Crystals of three elements compared by mean nearest-neighbour distance and formation energy

SevenNet calculations at the SevenNet-0 level gave the mean nearest-neighbour distance and formation energy of 17 crystals of three elements shown in the table. Unlike the other columns, the mean atomic mass is not calculated but taken from the formula.

```
crystal            mean nearest-neighbour distance (Å)  mean atomic mass (u)  formation energy (eV/atom)
HfWTe8 (P422)                                   2.8647                138.31                      -0.329
CuAg2Sn (Heusler)                               2.8571                 99.50                       0.085
In7Au4Pd (P-43m)                                2.8438                141.50                      -0.216
Hf2Al3Au3 (Amm2)                                2.8098                128.60                      -0.501
Ca3PH3 (Pm-3m)                                  2.7106                 22.03                      -0.561
Nb2Cr3Mo (R-3m)                                 2.6225                 72.96                      -0.130
Al4BSb5 (Imm2)                                  2.5314                 72.75                       0.011
CoNiSi4 (C2/m)                                  2.3127                 38.33                      -0.438
Fe4AsP (P4mm)                                   2.3051                 54.88                      -0.317
CoWB (Pnma)                                     2.1779                 84.53                      -0.524
WMo7N8 (P2/m)                                   2.1689                 60.47                      -0.447
Mg2Cd3O5 (R3m)                                  2.0986                 46.58                      -1.634
Cs2SiF6 (Fm-3m)                                 2.0633                 45.32                      -3.137
HfNb3O8 (C222)                                  2.0335                 48.77                      -2.691
MgZn2O3 (Pmm2)                                  1.9975                 33.84                      -1.861
ZrGeO3 (Amm2)                                   1.9542                 42.37                      -2.337
TiSiO4 (P6_3mc)                                 1.6620                 23.32                      -2.960
```

The formation energy is highest for CuAg2Sn (0.085 eV/atom) and lowest for Cs2SiF6 (-3.137 eV/atom). A higher formation energy usually goes together with a larger mean nearest-neighbour distance in this table. The trend is broken by Al4BSb5 and HfWTe8. With 0.011 eV/atom, Al4BSb5 has a higher formation energy than HfWTe8 with -0.329 eV/atom, but the mean nearest-neighbour distance of Al4BSb5 (2.5314 Å) is smaller than that of HfWTe8 (2.8647 Å). The 5 crystals that contain oxygen have a mean formation energy of -2.297 eV/atom. For the others, the mean is -0.542 eV/atom.